**Change in volume per atom and distance to the site's neighbours across rubidium-doped crystals that contain fluorine**

The table below holds calculated values of change in volume per atom and distance to the site's neighbours for 7 rubidium-doped crystals that contain fluorine. All of them come from PBEsol runs in VASP.

| crystal | crystal structure | defect | change in volume (%) | mean distance to neighbours (Å) |
|---|---|---|---|---|
| BaSrI2F2 | R-3m | Rb-doped, cell of 24 atoms | −1.7 | 3.40 |
| CsF | rock salt | Rb-doped, cell of 32 atoms | −1.0 | 2.89 |
| CsCdF3 | cubic perovskite | Rb-doped, cell of 40 atoms | −0.4 | 3.12 |
| KNaMg2F6 | P4/mmm | Rb-doped, cell of 40 atoms | 0.7 | 2.85 |
| Cs2KAgF6 | Fm-3m | Rb-doped, cell of 40 atoms | 1.4 | 2.58 |
| KBe2BO3F2 | R32 | Rb-doped, cell of 36 atoms | 1.8 | 2.83 |
| CaClF | P4/nmm | Rb-doped, cell of 24 atoms | 5.8 | 2.70 |

Crystals with a larger distance to the site's neighbours mostly have a smaller change in volume per atom. Rb-doped CsCdF3 and Rb-doped CsF go against this tendency: Rb-doped CsCdF3 has the larger distance to the site's neighbours (3.12 Å against 2.89 Å), yet its change in volume per atom is larger (−0.4 % against −1.0 %).